Results for crystals that contain sulfur: band gaps

For 9 crystals that contain sulfur, the band gaps were calculated with SCAN, using GPAW, and are collected in the following table. Structural relaxation had been carried out beforehand with HSE06. The mean atomic mass in the table was not calculated but follows from the formula of each crystal.

| crystal | structure | mean atomic mass (u) | band gap (eV) |
|---|---|---|---|
| GeS2 | I-42d | 45.6 | 3.00 |
| AlGaTeS2 | Pmm2 | 57.7 | 2.60 |
| ScInAg2S4 | I-4 | 63.0 | 1.87 |
| AuIrS2 | R-3m | 113.3 | 1.40 |
| Na4TiZn2SnSe6S2 | Cm | 58.0 | 1.02 |
| GaInS2 | R3m | 62.2 | 0.83 |
| InAgS2 | I-42d | 71.7 | 0.75 |
| Sn4Se5S3 | Cm | 80.5 | 0.71 |
| MgPb2S3 | P-3m1 | 89.1 | 0.70 |

The band gap ranges from 0.70 eV for MgPb2S3 to 3.00 eV for GeS2. A tendency can be seen for the band gap to be smaller where the mean atomic mass is higher. An exception is seen with AuIrS2 and InAgS2: AuIrS2 has the higher mean atomic mass (113.3 u against 71.7 u), yet its band gap (1.40 eV) is larger than that of InAgS2 (0.75 eV). The tendency is also broken by ScInAg2S4 and Na4TiZn2SnSe6S2. Although a higher mean atomic mass is found for ScInAg2S4 (63.0 u, compared with 58.0 u for Na4TiZn2SnSe6S2), its band gap, 1.87 eV, is larger than the 1.02 eV of Na4TiZn2SnSe6S2. Similar values of mean atomic mass, 57.7 u for AlGaTeS2 and 58.0 u for Na4TiZn2SnSe6S2, go here with clearly different band gaps: 2.60 eV and 1.02 eV.